Table of effective electron mass and band gap for crystals of space group I-42m that contain oxygen

For 6 crystals of space group I-42m that contain oxygen, the table gives the effective electron mass and band gap as calculated in GPAW 26.7.0 at the GLLB-SC level. Structure relaxation was done separately, with PBEsol, before these runs.

<table>
<tr><th>crystal</th><th>electron mass (mₑ)</th><th>band gap (eV)</th></tr>
<tr><td>Zr3HfO8</td><td>1.061</td><td>7.31</td></tr>
<tr><td>ZrHf3O8</td><td>1.125</td><td>7.64</td></tr>
<tr><td>Hf3SnO8</td><td>0.680</td><td>6.39</td></tr>
<tr><td>K3NbO8</td><td>4.283</td><td>5.40</td></tr>
<tr><td>ScAl2BiO6</td><td>0.398</td><td>4.91</td></tr>
<tr><td>HfSn3O8</td><td>0.293</td><td>3.79</td></tr>
</table>

ZrHf3O8 has the largest band gap in the table, 7.64 eV, and HfSn3O8 has the smallest band gap, 3.79 eV. Compared pair by pair, the crystal whose band gap is larger usually has the larger effective electron mass too. Zr3HfO8 and K3NbO8 run counter to this tendency. The band gap of Zr3HfO8 (7.31 eV) exceeds that of K3NbO8 (5.40 eV), whereas the effective electron mass of Zr3HfO8 (1.061 mₑ) is smaller than that of K3NbO8 (4.283 mₑ).